## Shear modulus and elastic constant C33 in crystals of space group P-6m2 that contain bismuth

The values in the following table are the shear modulus and elastic constant C33 of 18 crystals of space group P-6m2 that contain bismuth. I obtained them from PET-OMat-S calculations carried out in UPET 0.3.1.

```
crystal      shear modulus (GPa)  C33 (GPa)
Mn6SnBi                     79.6        407
Ti4GaBiC2                   72.7        183
Fe12SnPbBi2                 42.2        184
Mn3GaFe3Bi                  41.0        146
InNi3Bi                     37.3        213
Cr2BiSb                     36.8         92
GaCu6Bi                     28.1        161
Ni2BiAs                     27.9        134
Cu2SnBi                     27.7        111
Mn6GaBi                     23.1        180
V6BiSb                      21.8        250
Cu2BiSb                     21.4         98
Co2BiP                      13.1        107
Sc2GaBi3                     8.9         90
Sr3BiP                       5.6         54
Eu3BiP                       5.3         57
Sc2TlBi3                     4.5         40
Sc2InBi3                     3.6         61
```

On the whole, the elastic constant C33 is higher where the shear modulus is higher. Mn3GaFe3Bi has a higher shear modulus than V6BiSb (41.0 GPa against 21.8 GPa), yet its elastic constant C33 is lower: 146 GPa against 250 GPa. V6BiSb and Cu2BiSb have nearly the same shear modulus, 21.8 GPa and 21.4 GPa, but clearly different elastic constants C33: 250 GPa and 98 GPa. Calculations of this kind do not show whether all of these crystals can be made, and some of them exist only on paper.